We list 9 crystals with the zinc-blende structure in the table below. Each row shows the band gap, density and volume per atom of one crystal. These values were computed with HISS in the unnamed code.

| crystal | band gap (eV) | density (g/cm³) | volume per atom (Å³) |
|---|---|---|---|
| BN | 6.7 | 3.6 | 5.75 |
| CoN | 0.0 | 6.6 | 9.12 |
| MnN | 0.0 | 5.9 | 9.74 |
| ZnS | 3.9 | 4.1 | 19.57 |
| SiGe | 1.3 | 4.0 | 21.03 |
| MgTe | 3.7 | 3.8 | 33.55 |
| InSb | 0.7 | 5.7 | 34.36 |
| HgTe | 0.2 | 7.9 | 34.53 |
| InBi | 0.0 | 7.2 | 37.51 |

Crystals with a higher density mostly have a smaller band gap. HgTe and CoN go against this tendency. The density of HgTe is higher, at 7.9 g/cm³ against 6.6 g/cm³. Yet its band gap is larger, at 0.2 eV against 0.0 eV.